# Calculated density of states near the Fermi level and defect formation energy for point defects in crystals that contain molybdenum

This table gives calculated density of states near the Fermi level and defect formation energy for 9 point defects in crystals that contain molybdenum. All values come from PBE calculations that we run in Quantum ESPRESSO 7.5.

| crystal | crystal structure | defect | DOS within 0.4 eV of the Fermi level (states/eV per atom) | defect formation energy (eV) |
|---|---|---|---|---|
| MoC | WC type | B interstitial, cell of 37 atoms | 0.191 | 0.440 |
| MoGe2 | I4/mmm | C interstitial, cell of 28 atoms | 0.273 | 3.446 |
| TiNb2Mo2N5 | P3m1 | Ti-on-Mo antisite (site 1 of 2), cell of 40 atoms | 0.321 | -3.406 |
| TaWMoN3 | P3m1 | N vacancy (next to 3 Ta and 3 W), cell of 23 atoms | 0.441 | 1.868 |
| TiMoN2 | P-6m2 | Mo vacancy, cell of 35 atoms | 0.456 | 2.767 |
| WMoN2 | Pmm2 | W vacancy, cell of 31 atoms | 0.461 | -2.182 |
| W2Mo | P-3m1 | Mo-on-W antisite, cell of 27 atoms | 0.537 | -0.016 |
| Ni2RuMo3Si3 | P3m1 | Si vacancy (next to 1 Ni and 3 Ru), cell of 35 atoms | 0.555 | 1.845 |
| Ru6WMo | P-6m2 | Ru vacancy (site 2 of 2), cell of 23 atoms | 1.013 | 2.759 |

The defect formation energy does not follow the density of states near the Fermi level in any clear way here. The defect formation energy ranges from -3.406 eV for the Ti-on-Mo antisite in TiNb2Mo2N5 up to 3.446 eV for the C interstitial in MoGe2. With a density of states near the Fermi level of 0.456 states/eV per atom for the Mo vacancy in TiMoN2 and 0.461 states/eV per atom for the W vacancy in WMoN2, the two crystals are almost equal in this respect, yet the defect formation energy is 2.767 eV for the Mo vacancy in TiMoN2 and -2.182 eV for the W vacancy in WMoN2.

I treat the defects as neutral and give their energies for atoms exchanged with the pure elements.